## Worked example: effective hole mass and minimum direct gap of crystals that contain lithium

Here we look at 7 crystals that contain lithium. Their effective hole mass and minimum direct gap, given in the table, come from calculations with LDA carried out in PySCF 2.15.1. Before these calculations, the structures were relaxed with PBEsol, a different method.

```
crystal,hole mass (mₑ),minimum direct gap (eV)
Li2NbBiO6 (R-3),2.6,1.7
Li3N (P6/mmm),1.3,1.5
Li3BiSe3 (R3c),0.7,2.3
Li3BiTe3 (R3c),0.6,1.7
LiMgAs (half-Heusler),0.3,1.6
BaLiAs (P6_3/mmc),0.2,0.9
BaLiBi (P6_3/mmc),0.1,0.7
```

If we order the crystals by effective hole mass, the minimum direct gap mostly increases along the list, so a larger effective hole mass tends to come with a larger minimum direct gap. One exception is Li3N compared with Li3BiTe3. Its effective hole mass of 1.3 mₑ exceeds the 0.6 mₑ of Li3BiTe3, while its minimum direct gap of 1.5 eV is smaller than the 1.7 eV of Li3BiTe3. The effective hole mass ranges from 0.1 mₑ for BaLiBi up to 2.6 mₑ for Li2NbBiO6.